### Calculated net spin moments per atom of crystals that contain titanium

Using SIESTA 5.4.2 at the vdW-DF2 level, the net spin moments per atom were worked out for 6 crystals that contain titanium, as the table shows. The structures used here had first been relaxed with r2SCAN. The average atomic mass came from the formula alone, not from the calculations.

| crystal | mean atomic mass (u) | net moment per atom (μB) |
|---|---|---|
| Hf5TiCr2N8 (I4/mmm) | 72 | 0.35 |
| Hf3Ti3Cr2N8 (Immm) | 56 | 0.32 |
| Ti3CrN4 (P4/mmm) | 31 | 0.31 |
| HfTi5Cr2N8 (I4/mmm) | 40 | 0.29 |
| Ti3WO8 (Immm) | 38 | 0.09 |
| TiVO3 (R3c) | 29 | 0.00 |

No crystal in the table exceeded the net spin moment per atom of Hf5TiCr2N8, which came to 0.35 μB, and none fell below the 0.00 μB of TiVO3. Crystals with a larger net spin moment per atom mostly had a higher mean atomic mass as well.

Not every pair followed this tendency. Ti3CrN4 had the larger net spin moment per atom (0.31 μB against 0.29 μB for HfTi5Cr2N8), yet its mean atomic mass was lower: 31 u against 40 u. The mean net spin moment per atom was 0.32 μB for the 3 crystals that contain hafnium and 0.13 μB for the remainder.